For 18 crystals of space group P1 that contain hydrogen, the volume per atom and density were calculated with PBE using VASP, and the results are collected in the table below. The mean atomic mass listed here requires no calculation beyond averaging the atomic masses in the formula.

```
crystal    mean atomic mass (u)  volume per atom (Å³)  density (g/cm³)
Li2H                        5.0                 11.57              0.7
NaH3                        6.5                 15.03              0.7
AlH4                        6.2                 10.53              1.0
Na16H                      21.7                 35.62              1.0
CsH6                       19.9                 25.28              1.3
Mg12H                      22.5                 21.47              1.7
Be16H                       8.5                  7.67              1.8
TiH4                       10.4                  8.45              2.0
BaBe5H10                   12.0                  9.27              2.2
SnH2Br2                    56.1                 32.56              2.9
CuH3                       16.6                  8.35              3.3
CoH3                       15.5                  4.59              5.6
Zr2H3                      37.1                 10.46              5.9
Ni16Si16H                  42.1                 11.85              5.9
MoH3                       24.7                  6.87              6.0
W4HS8                      76.4                 20.24              6.3
SmH3                       38.3                  9.86              6.5
OsH2                       64.1                 10.80              9.9
```

Taken as a whole, the table suggests that a higher mean atomic mass usually accompanies a higher density. One departure from the trend involves TiH4 and Na16H. The density is 2.0 g/cm³ for TiH4 and 1.0 g/cm³ for Na16H, whereas the mean atomic mass is 10.4 u and 21.7 u respectively, so the mean atomic mass of TiH4 is lower despite its higher density. The less dense crystal is Na16H, even though its atoms are heavier than those of TiH4. This is because they take up more space (35.62 Å³ per atom, compared with 8.45 Å³). The comparison of CoH3 with Mg12H gives a further counter-example. The density of CoH3 is higher (5.6 g/cm³ versus 1.7 g/cm³), yet its mean atomic mass is lower, at 15.5 u as opposed to 22.5 u. Volume per atom decides the comparison here. At 21.47 Å³ for Mg12H and 4.59 Å³ for CoH3, it more than offsets the heavier atoms of Mg12H, which is why Mg12H is less dense.